Values of change in volume per atom and distance to the site's neighbours for 10 point defects in crystals that contain tellurium. They were calculated in the unnamed code with LDA.

```
crystal      crystal structure                                                               defect  change in volume (%)  mean distance to neighbours (Å)
AlAgTe2                  I-42d                                                               25% Sn                 4.059                             2.88
ZnCdTeSe                   R3m                                           Bi-doped, cell of 28 atoms                 2.918                             2.95
GaCuTeSe            I2_12_12_1                                           Br-doped, cell of 32 atoms                 1.705                             2.60
Hg6TeSe3S2                P3m1                                           Br-doped, cell of 48 atoms                 1.497                             2.91
Zn3BeCd4Te8                 Pm                                           Al-doped, cell of 32 atoms                 0.963                             2.66
TaAu3Te2S2                Cmm2  Sb-doped, −0.8% biaxial strain in the (010) plane, cell of 32 atoms                 0.161                             2.67
Cd7Te2S5                   R3m                                           Sb-doped, cell of 42 atoms                −0.296                             2.68
Mg5CdTe6                    C2                                           Al-doped, cell of 36 atoms                −0.338                             2.86
InTe                    I4/mmm                       6.25% P, +1% biaxial strain in the (001) plane                −0.753                             2.81
Pb3TeSe2                  C2/m                                                             12.5% As                −1.002                             2.95
```

Sorting by change in volume per atom does not put the distance to the site's neighbours in any clear order. The change in volume per atom of AlAgTe2 with 25% Sn is 4.059 %, the largest here. The change in volume per atom of Pb3TeSe2 with 12.5% As is −1.002 %, the smallest here.